We consider 6 crystals of space group C2/m that contain tellurium. Their minimum direct gap, lattice parameter b and mean nearest-neighbour distance were calculated with GPAW at the r2SCAN+D3(BJ) level and are listed below.

```
crystal	minimum direct gap (eV)	b (Å)	mean nearest-neighbour distance (Å)
GaTe	1.338	4.082	2.54
AlTe	1.974	4.092	2.60
MoTeSe	1.226	3.411	2.59
W2TeS3	1.497	3.255	2.45
Bi2Sb2Te5S	0.312	4.267	3.01
TeSe2	1.183	3.918	2.52
```

In general, a larger mean nearest-neighbour distance goes together with a larger lattice parameter b. Not every pair follows this pattern. For MoTeSe the mean nearest-neighbour distance is 2.59 Å and for GaTe it is 2.54 Å, so MoTeSe has the larger mean nearest-neighbour distance, yet the lattice parameter b of MoTeSe, 3.411 Å, is smaller than the 4.082 Å of GaTe. The largest lattice parameter b is found for Bi2Sb2Te5S and the smallest for W2TeS3.